Listed are 10 crystals of three elements together with their effective electron mass and minimum direct gap. The numbers come from calculations with WC, run in GPAW. Structures were relaxed with HSE06 first, and the properties were then calculated on those fixed structures with a different method. No calculation is behind the mean atomic mass. It is fixed by the composition given in the formula.

| crystal | structure | electron mass (mₑ) | minimum direct gap (eV) | mean atomic mass (u) |
|---|---|---|---|---|
| Ca6SeS5 | P-62m | 0.505 | 2.6 | 40 |
| SrAg2S2 | I4_1/amd | 0.321 | 2.0 | 73 |
| CsIBr2 | R-3m | 0.800 | 2.2 | 105 |
| NbGaO4 | P2/c | 1.032 | 3.3 | 38 |
| Cd6SeS5 | P-62m | 0.083 | 0.3 | 76 |
| MgZn2P2 | P-3m1 | 0.204 | 1.1 | 43 |
| ZnBeTe2 | I-42d | 0.340 | 2.2 | 82 |
| TiZnO3 | I4/mcm | 0.301 | 1.6 | 32 |
| Hf3Si3N8 | C2 | 0.657 | 1.8 | 52 |
| CdTiO3 | I4/mcm | 0.324 | 1.8 | 42 |

The effective electron mass spans a range from 0.083 mₑ for Cd6SeS5 up to 1.032 mₑ for NbGaO4, which mark the smallest and largest values in the set. Looking down the table, you will see that a larger effective electron mass mostly comes with a larger minimum direct gap, although not in every case. Compare ZnBeTe2 with Hf3Si3N8. The minimum direct gap is 2.2 eV for ZnBeTe2 and 1.8 eV for Hf3Si3N8, so ZnBeTe2 has the larger minimum direct gap. Even so, its effective electron mass is smaller: 0.340 mₑ against 0.657 mₑ. The 3 crystals that contain zinc have a mean effective electron mass of 0.282 mₑ. The others average 0.532 mₑ.